Minimum optical phonon frequency and density of crystals that contain indium: Calculated Values

This table covers 6 crystals that contain indium. Their minimum optical phonon frequency and density come from SevenNet-0 calculations run in SevenNet. Of the quantities shown, the mean atomic mass is the one set by the formula alone.

```
crystal             min. optical phonon at Γ (cm⁻¹)  density (g/cm³)  mean atomic mass (u)
ScIn3N4 (P3m1)                                   62             5.90                    56
YSc2In2N5 (Cm)                                  116             6.21                    48
In7Cu4Sb (R3m)                                   20             7.34                    98
InSb (wurtzite)                                  37             5.37                   118
Ca3InO (Pm-3m)                                   92             3.61                    50
Ba2NbInO6 (P4/mmm)                             -202             6.40                    58
```

In most pairs, the crystal with the higher minimum optical phonon frequency has the lower mean atomic mass. InSb and Ba2NbInO6 run against this tendency: InSb has the higher minimum optical phonon frequency (37 cm⁻¹ against -202 cm⁻¹), yet its mean atomic mass is higher, 118 u against 58 u. At 116 cm⁻¹, the minimum optical phonon frequency of YSc2In2N5 is the highest in the set, and at -202 cm⁻¹, that of Ba2NbInO6 is the lowest. Phonon frequencies below zero in this table are imaginary frequencies and mark the structure as unstable in this form.